Elastic constant C11 and mean nearest-neighbour distance in a set of crystals of space group R32

Here I report calculated elastic constant C11 and mean nearest-neighbour distance for 15 crystals of space group R32. All values come from r2SCAN calculations carried out in the unnamed code.

```
crystal    C11 (GPa)  mean nearest-neighbour distance (Å)
ScAlO3        394.73                               1.9543
YAlO3         333.64                               2.0073
GaInO3        345.75                               2.0260
ZnSnO3        288.43                               2.0262
YGaO3         303.82                               2.0619
CrBiO3        246.78                               2.0817
CdSnO3        256.20                               2.1063
TaMo2N3       627.60                               2.1881
TaW2N3        662.31                               2.1991
Ta2WN3        662.27                               2.2099
Ta2NbN3       657.52                               2.2206
GaInS3        143.04                               2.4845
Nb3Al2W3      326.63                               2.6070
Nb3W5         349.62                               2.6353
Ti3Ta3Al2     215.92                               2.6359
```

TaW2N3 shows the highest elastic constant C11 in the table, 662.31 GPa, while GaInS3 shows the lowest, 143.04 GPa. No consistent trend links the mean nearest-neighbour distance to the elastic constant C11 among these crystals. The 4 crystals that contain nitrogen have a mean elastic constant C11 of 652.42 GPa, against 291.32 GPa for the rest.